### Films that contain lanthanum: mean nearest-neighbour distance, density of states near the Fermi level and work function

The following table collects calculated values of the mean nearest-neighbour distance, density of states near the Fermi level and work function for 7 films that contain lanthanum. Each value was obtained with PBEsol, as implemented in VASP.

```
crystal,crystal structure,film,mean nearest-neighbour distance (Å),DOS within 0.2 eV of the Fermi level (states/eV per atom),work function (eV)
CaLa2ScCd4(110),–,"11 Å, Sc at the surface",3.13,1.1,3.44
LaAu(010),Cmcm,17.0 Å,3.09,0.9,2.73
LaScGe(100),I4/mmm,6.5 Å,2.92,1.6,3.26
LaMgAg2(110),Heusler,5.0 Å,2.88,0.8,2.82
SrLaPd4As4(010),C2/m,4.3 Å,2.56,0.4,4.09
LaNi2B2C(100),I4/mmm,5.6 Å,1.85,0.5,3.86
LaC2(001),I4/mmm,13.1 Å,1.71,0.3,4.13
```

A larger work function usually goes together with a lower density of states near the Fermi level in this table. The tendency does not hold for CaLa2ScCd4(110) and LaMgAg2(110): CaLa2ScCd4(110) has the larger work function, 3.44 eV against 2.82 eV, but a higher density of states near the Fermi level, 1.1 states/eV per atom against 0.8 states/eV per atom.

LaScGe(100) and LaAu(010) form a second exception. LaScGe(100) has the larger work function of the two, at 3.26 eV against 2.73 eV. Its density of states near the Fermi level, however, is higher than that of LaAu(010), at 1.6 states/eV per atom against 0.9 states/eV per atom. The work function ranges from 2.73 eV for LaAu(010) to 4.13 eV for LaC2(001).